# Table of mean nearest-neighbour distance and surface energy: films that contain oxygen

Below are the mean nearest-neighbour distance and surface energy of 11 films that contain oxygen, as calculated using PBE in Quantum ESPRESSO.

| crystal | crystal structure | film | mean nearest-neighbour distance (Å) | surface energy (J/m²) |
|---|---|---|---|---|
| TaAlO4(010) | Pbcn | 5.7 Å | 1.81 | 0.8 |
| VO2(100) | P4_2/mnm | 6.9 Å | 1.84 | 0.5 |
| SnSiO4(010) | Cmmm | 13.0 Å | 1.86 | 1.0 |
| HfGeO4(100) | I-4m2 | 5.8 Å | 1.87 | 0.7 |
| CaTi2O5(010) | Pmmn | 5.9 Å | 1.88 | 0.6 |
| ZnO(10-10) | wurtzite | 8.5 Å | 1.93 | 0.8 |
| ZrHfO4(010) | P2_1/m | 3.6 Å | 1.99 | 0.8 |
| ZnSnO3(11-20) | R3c | 10.7 Å | 2.00 | 1.2 |
| ZrO2(110) | I4_1/amd | 7.1 Å | 2.01 | 1.5 |
| HfO2(001) | rutile | 8.1 Å | 2.01 | 2.0 |
| YScO3(100) | Pnma | 5.7 Å | 2.04 | 1.2 |

HfO2(001) shows the highest surface energy in the table, at 2.0 J/m², whilst VO2(100) shows the lowest, at 0.5 J/m². On the whole, crystals with a larger mean nearest-neighbour distance also have a higher surface energy. CaTi2O5(010) and TaAlO4(010) are an exception: the mean nearest-neighbour distance of CaTi2O5(010) is larger (1.88 Å against 1.81 Å), but its surface energy of 0.6 J/m² is lower than that of TaAlO4(010) (0.8 J/m²).